## Formation energy and band gap for crystals of 5 elements

Here we collect 6 crystals of 5 elements. For each one the table gives the formation energy and band gap, calculated with PBE using GPAW 26.7.0.

<table>
<tr><th>crystal</th><th>formation energy (eV/atom)</th><th>band gap (eV)</th></tr>
<tr><td>Cu2AgAuPd2Sn2 (Pm)</td><td>−0.178</td><td>0.000</td></tr>
<tr><td>AlInB6Sb4P4 (Cm)</td><td>0.165</td><td>0.000</td></tr>
<tr><td>Ni2PbAs2H2O10 (C2/m)</td><td>−1.011</td><td>0.485</td></tr>
<tr><td>Ta2PtWSi3Ge (Pm)</td><td>−0.144</td><td>0.000</td></tr>
<tr><td>GaAuGeTe2Se2 (C2)</td><td>−0.245</td><td>0.314</td></tr>
<tr><td>AlGa4In2AuSb8 (Cm)</td><td>−0.107</td><td>0.000</td></tr>
</table>

If you compare pairs of crystals, the one with the higher formation energy mostly has the smaller band gap. AlInB6Sb4P4 comes out on top in formation energy, at 0.165 eV/atom, while Ni2PbAs2H2O10 sits at the bottom with −1.011 eV/atom.